# Table of mean nearest-neighbour distance and band gap for crystals that contain oxygen

In the table, 10 crystals that contain oxygen are given with their mean nearest-neighbour distance and band gap, which were obtained from r2SCAN+rVV10 calculations in VASP.

| crystal | structure | mean nearest-neighbour distance (Å) | band gap (eV) |
|---|---|---|---|
| TlAuO2 | R-3m | 2.3709 | 0.00 |
| BaNbO3 | cubic perovskite | 2.2342 | 0.00 |
| LaNbO4 | P-4m2 | 2.1692 | 1.70 |
| LaHfNO2 | Pmma | 2.1456 | 1.67 |
| MnBiO3 | R3 | 2.0108 | 0.58 |
| CO | rock salt | 1.9739 | 0.00 |
| MgZnW2O8 | P2 | 1.8769 | 3.50 |
| MoO3 | Cmcm | 1.7929 | 0.33 |
| SiGeSnO6 | P2 | 1.6884 | 3.55 |
| CO2 | Pbcn | 1.1676 | 7.17 |

When the crystals are compared by mean nearest-neighbour distance, those with the larger values are mostly found to have a smaller band gap. LaNbO4 and CO go against this. Although the mean nearest-neighbour distance of LaNbO4 (2.1692 Å) is larger than that of CO (1.9739 Å), a larger band gap is obtained for LaNbO4: 1.70 eV against 0.00 eV.